Crystals of space group P3m1 that contain oxygen: formation energy and minimum optical phonon frequency

Listed below are the formation energy and minimum optical phonon frequency of 7 crystals of space group P3m1 that contain oxygen, as calculated in VASP 6.6.1 with PBEsol.

```
crystal  formation energy (eV/atom)  min. optical phonon at Γ (cm⁻¹)
NaYSO                         -1.96                             94.6
LaAgSO                        -1.77                             33.4
LaAgSeO                       -1.68                             45.4
MgCoO2                        -1.65                            119.1
LaAgTeO                       -1.52                             51.5
YAgSO                         -1.49                            -80.5
SrHfCO                        -1.48                            100.9
```

Within this table, the formation energy and the minimum optical phonon frequency show no clear relation to each other. It should be borne in mind that a negative frequency in the table stands for an imaginary one, and that an imaginary frequency means the structure is not stable in the form considered.